### Calculated density of states near the Fermi level and substitution energy of germanium-doped crystals

This table contains calculated density of states near the Fermi level and substitution energy for 8 germanium-doped crystals. Method: PBEsol. Code: SIESTA 5.4.2.

| crystal | crystal structure | defect | DOS within 0.4 eV of the Fermi level (states/eV per atom) | substitution energy (eV) |
|---|---|---|---|---|
| AlAu4 | R-3m | Ge-doped, cell of 35 atoms | 0.29 | 1.0 |
| CaSi | Cmcm | Ge-doped, cell of 32 atoms | 0.42 | -0.2 |
| Sc6FeSb2 | P-62m | Ge-doped, cell of 27 atoms | 0.96 | 0.3 |
| WMoSi4 | P2_1/m | Ge-doped, cell of 24 atoms | 0.12 | 0.8 |
| CoSi2 | I4/mmm | Ge-doped, +1% biaxial strain in the (001) plane, cell of 24 atoms | 0.36 | 0.8 |
| SrAl2Si2 | P-3m1 | Ge-doped, cell of 30 atoms | 0.18 | 0.5 |
| InHgPt | P3m1 | Ge-doped, cell of 36 atoms | 0.36 | 0.4 |
| Cr3Ga | Pm-3n | Ge-doped, cell of 32 atoms | 0.65 | -0.4 |

Crystals with a higher density of states near the Fermi level tend to have a lower substitution energy. The trend does not hold for Ge-doped AlAu4 relative to Ge-doped WMoSi4: density of states near the Fermi level 0.29 states/eV per atom against 0.12 states/eV per atom, substitution energy 1.0 eV against 0.8 eV. The crystal with the higher density of states near the Fermi level thus has the higher substitution energy. Of the crystals listed, Ge-doped Sc6FeSb2 has the highest density of states near the Fermi level (0.96 states/eV per atom) and Ge-doped WMoSi4 the lowest (0.12 states/eV per atom). Within the table, the 4 crystals that contain silicon show a mean density of states near the Fermi level of 0.27 states/eV per atom, compared with 0.56 states/eV per atom for those that do not. Defects: neutral. Reference for exchanged atoms: the pure elements.